Point defects in crystals that contain magnesium: maximum gap near the Fermi level and maximum atomic spin moment

Here we look at 8 point defects in crystals that contain magnesium. For each one, PBEsol calculations in Quantum ESPRESSO gave the maximum gap near the Fermi level and maximum atomic spin moment shown in the table.

\begin{tabular}{lrrrr}
\hline
crystal & crystal structure & defect & max. gap near the Fermi level (eV) & max. spin moment of an atom (μB) \\
\hline
NaMgF3 & Cmcm & 16.7\% Ga & 4.4 & 0.22 \\
Mg4ZnO5 & R-3m & Zn vacancy, cell of 39 atoms & 3.7 & 0.22 \\
Mg8Se5S3 & R3m & 11.1\% As & 1.7 & 0.32 \\
MgZnCdO3 & Imm2 & Cd vacancy, cell of 29 atoms & 1.0 & 0.29 \\
Mg3CdO4 & P4/mmm & Fe-doped, −2\% biaxial strain in the (001) plane, cell of 32 atoms & 0.9 & 3.37 \\
MgZnGe2O6 & R3 & Zn-on-Ge antisite (site 1 of 2), cell of 40 atoms & 2.7 & 0.22 \\
MgMnO2 & C2/m & Mn-on-Mg antisite, cell of 32 atoms & 1.0 & 4.01 \\
Mg2SiO4 & spinel & F interstitial, cell of 29 atoms & 2.5 & 0.49 \\
\hline
\end{tabular}

NaMgF3 with 16.7% Ga has the largest maximum gap near the Fermi level, 4.4 eV, and Fe-doped Mg3CdO4 the smallest, 0.9 eV. In most cases a crystal with a larger maximum atomic spin moment than another has a smaller maximum gap near the Fermi level. An exception is the F interstitial in Mg2SiO4: its maximum atomic spin moment is larger than that of the Cd vacancy in MgZnCdO3 (0.49 μB against 0.29 μB), yet its maximum gap near the Fermi level is larger (2.5 eV against 1.0 eV).